Values of Fermi velocity, Young's modulus, mean nearest-neighbour distance and bulk modulus were calculated for 8 elemental crystals using optB88-vdW in SIESTA 5.4.2 and are tabulated here.

\begin{tabular}{lrrrrr}
\hline
crystal & structure & mean Fermi velocity (×10⁵ m/s) & Young's modulus (GPa) & mean nearest-neighbour distance (Å) & bulk modulus (GPa) \\
\hline
Cd & R-3m & 14.14 & 25.1 & 3.063 & 48.2 \\
Li & bcc & 8.41 & 12.6 & 2.950 & 14.2 \\
Na & bcc & 11.35 & 11.2 & 3.591 & 9.8 \\
Pt & fcc & 3.94 & 130.3 & 2.815 & 241.1 \\
Ru & fcc & 6.64 & 454.1 & 2.703 & 304.3 \\
Li & fcc & 7.95 & 14.6 & 3.033 & 13.8 \\
Pm & fcc & 4.51 & 54.7 & 3.603 & 42.9 \\
Au & hcp & 12.98 & 101.0 & 2.937 & 167.2 \\
\hline
\end{tabular}

In general, a higher Young's modulus goes with a higher bulk modulus in this table. One exception is Li (fcc) compared with Li (bcc). Its Young's modulus of 14.6 GPa exceeds the 12.6 GPa of Li (bcc), while its bulk modulus of 13.8 GPa is lower than the 14.2 GPa of Li (bcc). Across the table, Ru is at the top end of the Young's modulus range with 454.1 GPa, and Na is at the bottom end with 11.2 GPa.